### Crystals that contain antimony: volume per atom, effective electron mass and minimum direct gap

For 11 crystals that contain antimony, the volume per atom, effective electron mass and minimum direct gap were calculated with PBEsol using VASP. The results are given in the table. Mean atomic masses were computed from the formula of each crystal and are not results of the calculations.

\begin{tabular}{lrrrr}
\hline
crystal & volume per atom (Å³) & mean atomic mass (u) & electron mass (mₑ) & minimum direct gap (eV) \\
\hline
AlGa4Sb5 (I-4) & 28.73 & 91.5 & 0.019 & 0.3 \\
Al2Ga2SbAs3 (R3m) & 24.25 & 67.5 & 0.039 & 0.3 \\
Al2GaIn2Sb5 (Imm2) & 31.15 & 96.2 & 0.026 & 0.3 \\
Al4GaSbAs4 (R3m) & 24.02 & 59.9 & 0.336 & 0.6 \\
Al6SbAs5 (P31m) & 23.88 & 54.9 & 0.143 & 1.3 \\
CsSbI4 (Cmmm) & 52.77 & 127.0 & 0.556 & 1.4 \\
Ag6SbPS6 (R3) & 20.82 & 70.9 & 0.400 & 1.5 \\
Ba2TaSbO6 (R-3) & 15.22 & 67.3 & 0.461 & 1.7 \\
Rb2LiSbI6 (Fm-3m) & 40.44 & 106.1 & 0.333 & 2.1 \\
Li3SbO4 (Pmn2\_1) & 11.41 & 25.8 & 0.519 & 2.7 \\
K3Ca2SbO6 (Fddd) & 14.79 & 34.6 & 0.440 & 2.9 \\
\hline
\end{tabular}

In general, the effective electron mass is larger where the minimum direct gap is larger. One deviation concerns Rb2LiSbI6 and CsSbI4: with 2.1 eV against 1.4 eV, Rb2LiSbI6 has the larger minimum direct gap, yet its effective electron mass, 0.333 mₑ, is smaller than the 0.556 mₑ of CsSbI4. The 4 crystals that contain gallium have a mean minimum direct gap of 0.4 eV, compared with 1.9 eV for the others.